For 9 crystals of space group Imm2 that contain phosphorus, the mean nearest-neighbour distance, band gap and formation energy were computed with r2SCAN using VASP, and the results are given in the table.

| crystal | mean nearest-neighbour distance (Å) | band gap (eV) | formation energy (eV/atom) |
|---|---|---|---|
| Al4B4SbAsP6 | 2.147 | 0.234 | −0.19 |
| Ga3AsPN | 2.214 | 0.178 | −0.31 |
| AlIn4As4P | 2.545 | 0.571 | −0.43 |
| Ga3P2N | 2.103 | 0.693 | −0.43 |
| Ga2InAs2P | 2.423 | 0.945 | −0.44 |
| Ga3PN2 | 2.022 | 0.491 | −0.45 |
| Al2InP3 | 2.392 | 1.844 | −0.62 |
| Al3Ga2AsP4 | 2.377 | 1.827 | −0.63 |
| Al3P2N | 2.065 | 0.686 | −0.88 |

Across the table, the formation energy is usually lower where the band gap is larger. Compared with Ga3PN2, Ga3P2N has a larger band gap (0.693 eV versus 0.491 eV) but a higher formation energy (−0.43 eV/atom versus −0.45 eV/atom), contrary to the general pattern. Ga2InAs2P likewise departs from the trend. Its band gap (0.945 eV) is larger than that of Al3P2N (0.686 eV), while its formation energy, at −0.44 eV/atom, is higher than the −0.88 eV/atom of Al3P2N. The highest formation energy belongs to Al4B4SbAsP6 (−0.19 eV/atom), the lowest to Al3P2N (−0.88 eV/atom). Although the band gap of Ga3P2N (0.693 eV) is close to that of Al3P2N (0.686 eV), the two crystals differ markedly in formation energy, with −0.43 eV/atom and −0.88 eV/atom. A mean formation energy of −0.40 eV/atom is found for the 5 crystals that contain arsenic, against −0.59 eV/atom for all others in the table. Such calculations leave open whether all the crystals listed can be made, and some exist only as theoretical structures.